Computed bulk modulus and density for crystals of three elements

All values of bulk modulus and density in the table refer to 12 crystals of three elements and were computed with VASP at the PBEsol+U level.

```
crystal         structure  bulk modulus (GPa)  density (g/cm³)
TiGeO4               Cmmm               229.4             5.01
SiGeO4               Cmmm               269.1             5.23
Zn2TeSe              P3m1                56.1             5.73
FePI               Pmn2_1                94.2             6.76
HgZnTe2             P-4m2                46.0             7.00
CuAgSe               Cmcm                43.5             7.24
FeAsI              Pmn2_1                84.7             7.51
FeSbI              Pmn2_1                72.3             7.83
PbTiO3   cubic perovskite               185.9             8.19
CrPbO3   cubic perovskite               184.5             8.95
MoPbO3   cubic perovskite               195.1             9.27
HfPbO3   cubic perovskite               182.4            10.45
```

Within this table, the density and the bulk modulus show no clear relation to each other. Of all entries, HfPbO3 shows the highest density, 10.45 g/cm³, and TiGeO4 the lowest, 5.01 g/cm³.